### Films with (11-20) faces: electron affinity and minimum direct gap

In this exercise we examine 14 films with (11-20) faces. The table reports their electron affinity and minimum direct gap, each calculated with LDA as implemented in SIESTA. The geometries were not optimized anew: they had been relaxed beforehand with r2SCAN.

| crystal | crystal structure | film | electron affinity (eV) | minimum direct gap (eV) |
|---|---|---|---|---|
| Mg3HgSe2S2(11-20) | P3m1 | 4.1 Å | 3.45 | 2.58 |
| ScInO3(11-20) | R3m | 3.4 Å | 3.76 | 2.09 |
| Ga2In3As3P2(11-20) | R3m | 4.1 Å | 3.73 | 1.91 |
| MgZn2Cd2Te5(11-20) | R3m | 8.9 Å | 3.72 | 1.79 |
| ZnCdTe2(11-20) | P3m1 | 11.0 Å | 3.89 | 1.60 |
| In2SbAs(11-20) | P3m1 | 4.4 Å | 3.70 | 1.59 |
| YH2Cl(11-20) | P6/mmm | 7.6 Å | 3.78 | 1.50 |
| Na2PdC2(11-20) | P-3m1 | 4.5 Å | 1.84 | 1.47 |
| AlGaPN(11-20) | P3m1 | 5.2 Å | 4.42 | 1.24 |
| Ga2InB2Sb5(11-20) | R3m | 4.1 Å | 4.03 | 1.19 |
| Zr2HfS6(11-20) | P-3m1 | 7.0 Å | 4.85 | 1.10 |
| SrBi2O6(11-20) | P-31m | 8.4 Å | 6.30 | 0.63 |
| ScInN2(11-20) | R-3m | 11.5 Å | 3.85 | 0.38 |
| AlGa2SbAs2(11-20) | P3m1 | 6.2 Å | 4.88 | 0.35 |

The largest minimum direct gap in the table belongs to Mg3HgSe2S2(11-20) (2.58 eV), the smallest to AlGa2SbAs2(11-20) (0.35 eV). On the whole, crystals with a larger minimum direct gap have a smaller electron affinity. The tendency does not hold in every case. Compare ScInO3(11-20) and Na2PdC2(11-20): the former has the larger minimum direct gap (2.09 eV against 1.47 eV), but its electron affinity is larger (3.76 eV against 1.84 eV). The tendency also fails for AlGaPN(11-20) compared with ScInN2(11-20). The minimum direct gap of AlGaPN(11-20) is larger, 1.24 eV as opposed to 0.38 eV, yet AlGaPN(11-20) has the larger electron affinity, 4.42 eV as against 3.85 eV.